The table below lists the band gap and electron affinity of 11 films that contain sulfur, as I calculated them with revTPSS in VASP. I had relaxed the crystal structures with r2SCAN before these calculations.

```
crystal	crystal structure	film	band gap (eV)	electron affinity (eV)
Cd3Se2S(010)	Cmc2_1	11.0 Å	1.4	4.379
TiSnS4(110)	Imma	10.0 Å	1.0	5.313
CdHgS2(110)	Pmn2_1	14.6 Å	1.0	4.704
Pb3Se2S(001)	Immm	12.8 Å	1.0	3.673
PbS(001)	rock salt	9.0 Å	1.1	3.407
Cd2SeS(100)	Pmn2_1	4.3 Å	2.2	3.693
PbSO3(010)	P2_1/m	8.0 Å	2.7	3.246
Pb5SeS4(100)	C2/m	6.2 Å	0.8	3.886
CsCSN(100)	Pnma	15.9 Å	4.5	1.024
BPS4(100)	I-4	13.2 Å	2.3	3.320
SrS(001)	rock salt	17.9 Å	2.5	2.019
```

In this table the largest band gap belongs to CsCSN(100), with 4.5 eV, and the smallest band gap to Pb5SeS4(100), with 0.8 eV. In most pairs of crystals, the one with the larger band gap has the smaller electron affinity. I note Cd3Se2S(010) and Pb3Se2S(001) as one departure from the rule. The band gap of Cd3Se2S(010) (1.4 eV) is larger than that of Pb3Se2S(001) (1.0 eV), and still its electron affinity, 4.379 eV, is larger than 3.673 eV.